The table lists the maximum shift of a host atom, gap between filled and empty levels and outward shift of the neighbours of 8 selenium vacancies, calculated with r2SCAN in the unnamed plane-wave code.

```
crystal      crystal structure                                                defect  max. shift of a host atom (Å)  gap between filled and empty levels (eV)  mean outward shift of neighbours (Å)
Cd2SeS                   P-4m2                          Se vacancy, cell of 31 atoms                            0.5                                       1.8                                 -0.46
Zn2Cd3Se2S3                R3m  Se vacancy (next to 3 Cd and 1 Zn), cell of 29 atoms                            0.6                                       1.5                                 -0.36
Zn2SeS                     R3m                          Se vacancy, cell of 27 atoms                            0.6                                       2.6                                 -0.30
MgCd5Se6                  P3m1            Se vacancy (site 3 of 6), cell of 47 atoms                            0.8                                       1.6                                 -0.28
Pb7Se2S5                  C2/m                          Se vacancy, cell of 27 atoms                            0.1                                       0.5                                 -0.11
SnPb5Se2S4                Cmmm            Se vacancy (site 1 of 2), cell of 23 atoms                            0.1                                       0.0                                 -0.10
ZnCd5Hg2Se8                 Cm            Se vacancy (site 1 of 8), cell of 31 atoms                            1.3                                       1.2                                 -0.08
LiAsSe2                   C2/m            Se vacancy (6-fold site), cell of 31 atoms                            0.4                                       0.4                                 -0.06
```

A larger gap between filled and empty levels mostly goes with a smaller outward shift of the neighbours in these crystals. The trend does not hold for the Se vacancy in Zn2SeS relative to the Se vacancy in Cd2SeS: gap between filled and empty levels 2.6 eV against 1.8 eV, outward shift of the neighbours -0.30 Å against -0.46 Å. The crystal with the larger gap between filled and empty levels thus has the larger outward shift of the neighbours.